**Films with (100) faces that contain germanium and their calculated work function, surface energy and density of states near the Fermi level**

The following table covers 12 films with (100) faces that contain germanium. Their work function, surface energy and density of states near the Fermi level are not measured values but results of PBEsol calculations that I carried out with VASP 6.6.1.

\begin{tabular}{lrrrrr}
\hline
crystal & crystal structure & film & work function (eV) & surface energy (J/m²) & DOS within 0.2 eV of the Fermi level (states/eV per atom) \\
\hline
CoPdGe(100) & P4/nmm & 7.1 Å & 4.705 & 1.8 & 1.061 \\
YCo2Ge2(100) & I4/mmm & 5.9 Å & 4.210 & 2.0 & 0.905 \\
NbGeSb(100) & P4/nmm & 7.4 Å & 4.384 & 1.7 & 0.802 \\
Re2SiGe(100) & P2\_1 & 4.8 Å & 4.812 & 1.8 & 0.707 \\
CaNi2Ge2(100) & I4/mmm & 4.0 Å & 4.001 & 1.3 & 0.693 \\
CoPtSiGe(100) & Pmn2\_1 & 7.0 Å & 4.803 & 2.0 & 0.655 \\
HfTiSi3Ge(100) & C2 & 6.4 Å & 4.169 & 1.9 & 0.576 \\
CoPdSiGe(100) & P2\_1 & 9.4 Å & 4.638 & 1.1 & 0.487 \\
PdGe(100) & Pnma & 11.4 Å & 4.700 & 1.6 & 0.393 \\
Si3Ge2C(100) & Imm2 & 5.4 Å & 4.975 & 1.2 & 0.389 \\
Ge3C(100) & P-4m2 & 12.7 Å & 4.432 & 0.7 & 0.160 \\
Si2GeC(100) & P-4m2 & 15.6 Å & 4.370 & 0.5 & 0.110 \\
\hline
\end{tabular}

As a tendency, the density of states near the Fermi level and the surface energy rise together: the crystals whose density of states near the Fermi level is higher are mostly those whose surface energy is higher. The tendency does not hold for CoPdGe(100) and CoPtSiGe(100). The density of states near the Fermi level is 1.061 states/eV per atom for CoPdGe(100) and 0.655 states/eV per atom for CoPtSiGe(100), so it is higher for CoPdGe(100), whereas the surface energy of CoPdGe(100) (1.8 J/m²) is lower than that of CoPtSiGe(100) (2.0 J/m²). Crystals that contain carbon, of which there are 3, average 0.220 states/eV per atom in density of states near the Fermi level, while the others average 0.698 states/eV per atom.